**Crystals of space group P4/mmm: formation energy and Young's modulus**

The values of formation energy and Young's modulus in the table come from PBEsol calculations in VASP on 12 crystals of space group P4/mmm.

```
crystal     formation energy (eV/atom)  Young's modulus (GPa)
Mg2AsH                          -0.402                  100.8
K2NiCl4                         -1.406                   22.4
SrCa                             0.015                   17.7
Li4PbSe2I2                      -1.021                   29.2
Nb3AlCu2                        -0.059                  181.3
WMoSi4                          -0.527                  451.7
CaMg2BiN                        -0.757                  127.9
NaLaZr2O6                       -3.251                  201.7
Ba2TiTaO6                       -3.142                  274.7
ZrInN2                          -0.737                  214.6
Ta2PtW                          -0.280                  233.4
NaSbTe2                         -0.339                   43.4
```

At 0.015 eV/atom, the formation energy of SrCa exceeds that of every other crystal here, and at -3.251 eV/atom, the formation energy of NaLaZr2O6 falls below all the rest. Sorting by the formation energy leaves the Young's modulus without any clear pattern.